Here we look at 9 point defects in crystals that contain aluminium. Their maximum atomic spin moment and gap between filled and empty levels were calculated with r2SCAN, using GPAW, and are collected in the table.

```
crystal      crystal structure                                             defect  max. spin moment of an atom (μB)  gap between filled and empty levels (eV)
Al4In2P5N                   Cm   P-on-Al antisite (site 3 of 4), cell of 24 atoms                             0.005                                     0.000
InAlN2                    P3m1                                              25% S                             0.110                                     0.000
AlN                   wurtzite                                            12.5% C                             0.216                                     0.047
ScAl2InO6                   R3         Al vacancy (site 1 of 2), cell of 39 atoms                             0.370                                     0.456
Mg2AlIN2                 I-4m2                         Co-doped, cell of 30 atoms                             2.412                                     1.498
AlF3                      R-3c                         Si-doped, cell of 32 atoms                             0.444                                     0.906
Al4GeO8                   C2/m         Al vacancy (4-fold site), cell of 25 atoms                             0.496                                     0.600
Al2O3                     C2/m                         Ge-doped, cell of 30 atoms                             0.302                                     0.581
Al3Ga3SbAs5                 Cm  Sb-on-Al antisite (site 2 of 3), cell of 24 atoms                             0.000                                     0.140
```

Splitting the table helps: the 3 crystals that contain indium average 0.152 eV in gap between filled and empty levels, while the others average 0.629 eV. As a rule, the gap between filled and empty levels and the maximum atomic spin moment rise together here, although the rule need not hold for every pair. Check the Sb-on-Al antisite in Al3Ga3SbAs5 and InAlN2 with 25% S for yourself. The Sb-on-Al antisite in Al3Ga3SbAs5 has the larger gap between filled and empty levels (0.140 eV, against 0.000 eV for InAlN2 with 25% S), yet its maximum atomic spin moment (0.000 μB) is smaller than that of InAlN2 with 25% S (0.110 μB).